The table lists the maximum shift of a host atom and outward shift of the neighbours of 6 point defects in crystals that contain germanium. All values were calculated with PBEsol in the unnamed plane-wave code.

| crystal | crystal structure | defect | max. shift of a host atom (Å) | mean outward shift of neighbours (Å) |
|---|---|---|---|---|
| Si3Ge5Sn2 | Imm2 | Sn vacancy, cell of 29 atoms | 0.6 | -0.47 |
| SiGe | R3m | Ge vacancy (next to 1 Ge and 3 Si), +0.5% biaxial strain in the (0001) plane, cell of 31 atoms | 0.4 | -0.25 |
| Ge2TeS | Cm | Ge-on-Te antisite, −2% biaxial strain in the (100) plane, cell of 36 atoms | 0.3 | -0.23 |
| Si9Ge | R3m | Ge-on-Si antisite (site 7 of 9), cell of 40 atoms | 0.0 | 0.03 |
| CdGeAs2 | I-42d | As-on-Ge antisite, cell of 32 atoms | 0.1 | 0.06 |
| Ca2Ge | antifluorite | Ge vacancy, cell of 47 atoms | 0.1 | 0.12 |

The Sn vacancy in Si3Ge5Sn2 has the largest maximum shift of a host atom here, 0.6 Å. The Ge-on-Si antisite in Si9Ge has the smallest, 0.0 Å. Crystals with a larger outward shift of the neighbours mostly have a smaller maximum shift of a host atom. This is a tendency, not a strict rule. Compare the Ge vacancy in Ca2Ge with the Ge-on-Si antisite in Si9Ge. The outward shift of the neighbours of the Ge vacancy in Ca2Ge is larger, 0.12 Å against 0.03 Å. But the maximum shift of a host atom of the Ge vacancy in Ca2Ge is larger, 0.1 Å against 0.0 Å.